For 8 crystals that contain aluminium I computed the density of states near the Fermi level, Fermi velocity and mean nearest-neighbour distance using PBE as implemented in SIESTA 5.4.2. The values are collected below. I did not calculate the mean atomic mass. It comes from the chemical formula alone.

| crystal | DOS within 0.2 eV of the Fermi level (states/eV per atom) | mean atomic mass (u) | mean Fermi velocity (×10⁵ m/s) | mean nearest-neighbour distance (Å) |
|---|---|---|---|---|
| AlAg (I4_1/amd) | 0.356 | 67 | 10.427 | 2.87 |
| TaAl (Cmmm) | 0.359 | 104 | 5.696 | 2.83 |
| Al2RhOs (Heusler) | 0.320 | 87 | 7.974 | 2.61 |
| AlRu (R-3m) | 0.790 | 64 | 4.068 | 2.60 |
| Al2NiRu (P4/mmm) | 0.357 | 53 | 5.204 | 2.56 |
| Al2CuAg (P-3m1) | 0.413 | 56 | 9.863 | 2.55 |
| Al2CoRu (P4/mmm) | 0.589 | 53 | 3.740 | 2.55 |
| Al2NiCu (P3m1) | 0.447 | 44 | 5.315 | 2.50 |

Where the mean nearest-neighbour distance is larger, the mean atomic mass tends to be higher too, with some exceptions. Al2NiRu does not fit this: its mean nearest-neighbour distance is larger than that of Al2CuAg (2.56 Å against 2.55 Å), yet its mean atomic mass is lower (53 u against 56 u). Of all entries, AlAg comes out with the largest mean nearest-neighbour distance (2.87 Å), while Al2NiCu has the smallest (2.50 Å).